Results for crystals of space group P4/mmm: basal-plane Drude plasma energy, volume per atom and density

All values below come from r2SCAN calculations in the unnamed plane-wave code and give the basal-plane Drude plasma energy, volume per atom and density of 9 crystals of space group P4/mmm.

| crystal | basal-plane Drude plasma energy (eV) | volume per atom (Å³) | density (g/cm³) |
|---|---|---|---|
| TaAu | 7.523 | 17.303 | 18.1 |
| AuPd | 6.416 | 16.281 | 15.5 |
| TaPt | 6.739 | 16.118 | 19.4 |
| TaIr | 7.627 | 15.839 | 19.6 |
| TaRh | 7.398 | 15.616 | 15.1 |
| Al3RhIr2 | 4.309 | 13.331 | 11.8 |
| Al3RhRu2 | 6.778 | 13.230 | 8.1 |
| Al3Cu2Rh | 5.986 | 13.043 | 6.6 |
| Al3Ni2Rh | 5.799 | 12.265 | 6.8 |

The basal-plane Drude plasma energy is highest for TaIr, at 7.627 eV, and lowest for Al3RhIr2, at 4.309 eV. Sorting by basal-plane Drude plasma energy roughly sorts by density too: the higher the basal-plane Drude plasma energy, the higher the density, on the whole. Exceptions exist, among them TaRh and TaPt. The basal-plane Drude plasma energy of TaRh is higher (7.398 eV versus 6.739 eV), while its density is lower (15.1 g/cm³ versus 19.4 g/cm³). Another case: Al3RhRu2 shows a higher basal-plane Drude plasma energy than AuPd does (6.778 eV and 6.416 eV), and still its density, at 8.1 g/cm³, is lower than the 15.5 g/cm³ of AuPd. With almost equal basal-plane Drude plasma energies (6.739 eV and 6.778 eV), TaPt and Al3RhRu2 still differ clearly in density: 19.4 g/cm³ against 8.1 g/cm³. The mean basal-plane Drude plasma energy is 7.322 eV for the 4 crystals that contain tantalum and 5.858 eV for all others.